# Computed values of change in volume per atom, distance to the site's neighbours and substitution energy: point defects in crystals that contain silicon

The table lists change in volume per atom, distance to the site's neighbours and substitution energy for 12 point defects in crystals that contain silicon, calculated with PET-OMat-S in UPET 0.3.1.

| crystal | crystal structure | defect | change in volume (%) | mean distance to neighbours (Å) | substitution energy (eV) |
|---|---|---|---|---|---|
| SiGe3O8 | C2/m | Sb-doped, cell of 48 atoms | 2.84 | 1.98 | 4.209 |
| WSiGe | I4mm | Ni-doped, cell of 27 atoms | -0.19 | 2.67 | 1.155 |
| Sc4Ir7Si6 | Im-3m | Sb-doped, cell of 34 atoms | 1.70 | 2.66 | 1.109 |
| Ta2Si | I4/mcm | As-doped, cell of 24 atoms | 0.58 | 2.66 | 1.003 |
| MnCo2Si | Heusler | Ge-doped, cell of 32 atoms | 0.75 | 2.47 | 0.787 |
| SiGe9 | I-4m2 | P-doped, cell of 30 atoms | -0.40 | 2.45 | 0.203 |
| Hf5Si3 | P6_3/mcm | Ge-doped, cell of 48 atoms | 0.18 | 2.92 | 0.163 |
| Si7Ge | Pm | P-doped, cell of 32 atoms | -0.57 | 2.37 | 0.048 |
| Si3C | P-4m2 | As-doped, +1.2% biaxial strain in the (001) plane, cell of 32 atoms | -0.23 | 2.34 | -0.007 |
| NaAlSi | P4/nmm | Ge-doped, cell of 24 atoms | 0.38 | 2.63 | -0.306 |
| SiCO4 | C222_1 | Ga-doped, cell of 24 atoms | 14.63 | 1.82 | -0.462 |
| NiSi2 | fluorite | Al-doped, cell of 24 atoms | 0.26 | 2.39 | -0.696 |

In this set, the change in volume per atom shows no clear dependence on the substitution energy. The change in volume per atom is largest for Ga-doped SiCO4 (14.63 %) and smallest for P-doped Si7Ge (-0.57 %).

The defects are neutral. Their energies refer to atoms exchanged with the pure elements.